**Calculated elastic constant C33, volume per atom and Debye temperature of crystals that contain oxygen**

The table below lists 10 crystals that contain oxygen with their elastic constant C33, volume per atom and Debye temperature. All values were calculated with MACE-MPA-0 in MACE.

| crystal | structure | C33 (GPa) | volume per atom (Å³) | elastic Debye temperature (K) |
|---|---|---|---|---|
| WTeO6 | P4/mmm | 487.4 | 14.207 | 588 |
| ZnCuGe2O6 | R3 | 267.3 | 9.962 | 539 |
| Sc3Zn2InO8 | R-3m | 243.9 | 12.493 | 523 |
| Ga3InB4O12 | R32 | 232.5 | 9.757 | 603 |
| YBiO4 | I4_1/amd | 227.6 | 16.224 | 290 |
| GaCuSiSnO6 | R3 | 220.8 | 10.637 | 507 |
| CdCo7O8 | P3m1 | 215.6 | 12.880 | 394 |
| NaLi6BiO6 | R-3m | 174.6 | 11.067 | 413 |
| Eu2TeO | R-3m | 94.5 | 23.997 | 195 |
| La2YO2 | I4/mmm | 70.4 | 28.501 | 218 |

WTeO6 comes out on top in elastic constant C33, at 487.4 GPa, while La2YO2 sits at the bottom with 70.4 GPa. If you compare pairs of crystals, the one with the higher Debye temperature mostly also has the higher elastic constant C33. Compare Ga3InB4O12 with ZnCuGe2O6: Ga3InB4O12 has a higher Debye temperature (603 K versus 539 K), and still its elastic constant C33 of 232.5 GPa is lower than the 267.3 GPa of ZnCuGe2O6.